This table holds calculated minimum optical phonon frequency and mean nearest-neighbour distance for 8 crystals of three elements. The calculations used PET-OMAD-S and were run in UPET 0.3.1.

```
crystal    structure  min. optical phonon at Γ (cm⁻¹)  mean nearest-neighbour distance (Å)
Li2GaIr        F-43m                            172.5                                 2.56
Mg2PdPt         C2/m                             88.3                                 2.69
BiTeS           C2/m                             35.6                                 2.76
InPt2P        Pmn2_1                             19.5                                 2.46
Zn3In2Pt3       Pmm2                            −27.3                                 2.66
Sc3GaGe        Pm-3m                            −34.9                                 2.68
Sr2ZrO4       I4/mmm                            −41.6                                 2.15
CsAsBr4         Cmmm                            −81.6                                 2.77
```

Of the crystals in the table, CsAsBr4 has the largest mean nearest-neighbour distance, at 2.77 Å, and Sr2ZrO4 has the smallest mean nearest-neighbour distance, at 2.15 Å. There is no clear trend linking the mean nearest-neighbour distance to the minimum optical phonon frequency in these results. The mean nearest-neighbour distance hardly differs between BiTeS (2.76 Å) and CsAsBr4 (2.77 Å), while the minimum optical phonon frequency does: 35.6 cm⁻¹ against −81.6 cm⁻¹.

Any negative frequency in this table is an imaginary frequency. Its presence means that the structure is not stable in its current form.